Computed band gaps across crystals of space group Cm that contain oxygen

The table below lists the band gaps of 16 crystals of space group Cm that contain oxygen, calculated with r2SCAN in VASP. Relaxation of the crystal structures had been carried out with PBEsol beforehand. Mean atomic masses were derived from the formulas, not obtained from the calculations.

<table>
<tr><th>crystal</th><th>mean atomic mass (u)</th><th>band gap (eV)</th></tr>
<tr><td>LaLuTaAsO8</td><td>58</td><td>3.1</td></tr>
<tr><td>MgCd2O3</td><td>50</td><td>1.0</td></tr>
<tr><td>Mg3HgO4</td><td>42</td><td>1.0</td></tr>
<tr><td>Y2HfSiO7</td><td>45</td><td>5.3</td></tr>
<tr><td>NbSb3O10</td><td>44</td><td>1.8</td></tr>
<tr><td>MgZnGe2O6</td><td>33</td><td>2.4</td></tr>
<tr><td>Nb2B2SO7</td><td>29</td><td>1.4</td></tr>
<tr><td>TiSiAs2O</td><td>48</td><td>0.0</td></tr>
<tr><td>MgZnSn2O6</td><td>42</td><td>2.1</td></tr>
<tr><td>Mg3CdO4</td><td>31</td><td>1.9</td></tr>
<tr><td>WSnO5</td><td>55</td><td>2.4</td></tr>
<tr><td>Ti2NbVO8</td><td>31</td><td>0.0</td></tr>
<tr><td>Zr3HfO8</td><td>48</td><td>5.1</td></tr>
<tr><td>Mg3ZnO4</td><td>25</td><td>2.7</td></tr>
<tr><td>MgCd4O5</td><td>55</td><td>0.5</td></tr>
<tr><td>MgZnCd2O4</td><td>47</td><td>0.9</td></tr>
</table>

Band gap decreases at every step of the series Mg3ZnO4 2.7 eV, Mg3CdO4 1.9 eV, Mg3HgO4 1.0 eV, where a single element moves down its group. No clear relation between mean atomic mass and band gap shows up in this table.